All 8 oxygen vacancies in the table were calculated in the unnamed plane-wave code with PBEsol, and the density of states near the Fermi level and outward shift of the neighbours given are the resulting values.

```
crystal,crystal structure,defect,DOS within 0.4 eV of the Fermi level (states/eV per atom),mean outward shift of neighbours (Å)
TiWO4,Pnc2,"O vacancy (next to 1 Ti and 2 W), cell of 23 atoms",0.51,-0.12
IrO2,P4_2/mnm,"O vacancy, cell of 23 atoms",0.47,-0.13
NbVO4,P2_1/c,"O vacancy (next to 2 Nb and 1 V), cell of 35 atoms",0.45,-0.02
TiIrO4,Cmmm,"O vacancy (next to 1 Ir and 2 Ti), cell of 23 atoms",0.43,-0.04
Sr4AlMoO8,Cmmm,"O vacancy (next to 1 Mo), cell of 27 atoms",0.29,0.00
BaSrTa2O6,P4/mmm,"O vacancy (site 2 of 3), cell of 29 atoms",0.29,-0.08
CdO,rock salt,"O vacancy, cell of 31 atoms",0.04,-0.02
SrGeO3,cubic perovskite,"O vacancy, cell of 39 atoms",0.01,0.02
```

The outward shift of the neighbours and the density of states near the Fermi level run roughly against each other in this table, in that a larger outward shift of the neighbours usually comes with a lower density of states near the Fermi level. This does not hold for the O vacancy in NbVO4 and the O vacancy in BaSrTa2O6. The outward shift of the neighbours of the O vacancy in NbVO4 is larger (-0.02 Å against -0.08 Å), but its density of states near the Fermi level of 0.45 states/eV per atom is higher than the 0.29 states/eV per atom of the O vacancy in BaSrTa2O6. The density of states near the Fermi level is highest for the O vacancy in TiWO4 and lowest for the O vacancy in SrGeO3, at 0.51 states/eV per atom and 0.01 states/eV per atom respectively.